**Table of electron affinity and ionisation energy for films with (10-10) faces that contain sulfur**

This table gives electron affinity and ionisation energy for 8 films with (10-10) faces that contain sulfur, all values calculated with PBE in the unnamed code.

```
crystal	crystal structure	film	electron affinity (eV)	ionisation energy (eV)
KBiS2(10-10)	R-3m	7.2 Å	4.2	4.4
Mg2Zn3SnSe3S3(10-10)	P31m	18.1 Å	3.5	4.8
ZnS(10-10)	P6_3mc	11.1 Å	4.2	5.1
Mg2TeS(10-10)	–	7 Å, S at the surface	4.0	5.4
Zn3Cd3TeSe3S2(10-10)	P31m	12.6 Å	4.2	5.7
Cd6TeSe2S3(10-10)	P31m	6.5 Å	4.0	5.8
Mg6Te2SeS3(10-10)	P31m	19.2 Å	3.5	5.9
CdS(10-10)	wurtzite	14.5 Å	4.6	6.0
```

Here ionisation energy gives no clear indication of electron affinity. The ionisation energy ranges from 4.4 eV for KBiS2(10-10) to 6.0 eV for CdS(10-10). The mean ionisation energy is 5.8 eV for the 3 crystals that contain cadmium and 5.1 eV for the remainder.